Using GPAW with PBE, we computed the density of states near the Fermi level, outward shift of the neighbours and maximum shift of a host atom of 8 point defects in crystals that contain lead. The table gives the values.

| crystal | crystal structure | defect | DOS within 0.4 eV of the Fermi level (states/eV per atom) | mean outward shift of neighbours (Å) | max. shift of a host atom (Å) |
|---|---|---|---|---|---|
| LiPb | CsCl type | Li vacancy, cell of 31 atoms | 0.380 | -0.086 | 0.1 |
| Ge2SnPb2C | P3m1 | Ge-on-Sn antisite, cell of 24 atoms | 0.244 | -0.147 | 0.1 |
| GePb3C2 | P3m1 | Ge vacancy, cell of 23 atoms | 0.281 | -0.345 | 0.7 |
| SiGePbC | R3m | C vacancy, cell of 27 atoms | 0.220 | -0.350 | 0.4 |
| GePb | zinc blende | Ge vacancy, cell of 31 atoms | 0.369 | -0.428 | 0.4 |
| Sr2GaIn2Pb | P3m1 | In vacancy (next to 3 Pb), cell of 23 atoms | 0.502 | -0.436 | 0.4 |
| Ge7Pb | P3m1 | Pb vacancy, cell of 31 atoms | 0.286 | -0.656 | 0.8 |
| SiGe2Pb3 | P3m1 | Pb vacancy (next to 4 Ge), cell of 23 atoms | 0.317 | -0.905 | 3.1 |

No clear trend linked the density of states near the Fermi level to the outward shift of the neighbours in this set of crystals. Of the crystals in the table, the In vacancy in Sr2GaIn2Pb had the highest density of states near the Fermi level (0.502 states/eV per atom) and the C vacancy in SiGePbC the lowest density of states near the Fermi level (0.220 states/eV per atom).